**Computed electron affinity, band gap and ionisation energy for films with (110) faces**

The table below lists 9 films with (110) faces with their electron affinity, band gap and ionisation energy, all calculated with r2SCAN in GPAW 26.7.0. These runs start from structures that had already been relaxed with PBEsol.

| crystal | crystal structure | film | electron affinity (eV) | band gap (eV) | ionisation energy (eV) |
|---|---|---|---|---|---|
| HfC(110) | zinc blende | 8.8 Å | 2.923 | 0.2 | 3.10 |
| GaN(110) | zinc blende | 7.9 Å | 4.004 | 2.0 | 6.03 |
| CdGeAs2(110) | I-42d | 12.6 Å | 4.415 | 0.8 | 5.21 |
| GaCuSe2(110) | I-42d | 7.9 Å | 3.903 | 1.4 | 5.31 |
| AgGaS2(110) | I-42d | 10.0 Å | 4.079 | 2.1 | 6.17 |
| AlP(110) | zinc blende | 7.7 Å | 4.353 | 1.7 | 6.06 |
| Cs2PdF6(110) | Fm-3m | 9.5 Å | 5.027 | 2.6 | 7.59 |
| TiSnSe4(110) | Imma | 7.8 Å | 5.498 | 0.4 | 5.95 |
| Cs2Ga2Br3Cl3(110) | Fmm2 | 15.0 Å | 4.470 | 1.2 | 5.68 |

There is a tendency for the ionisation energy to be higher where the band gap is larger. Compare GaCuSe2(110) with TiSnSe4(110): at 1.4 eV against 0.4 eV, the band gap of GaCuSe2(110) is larger, while its ionisation energy of 5.31 eV is lower than the 5.95 eV of TiSnSe4(110). Of all entries, Cs2PdF6(110) has the largest band gap (2.6 eV), while the band gap of HfC(110) is smallest (0.2 eV).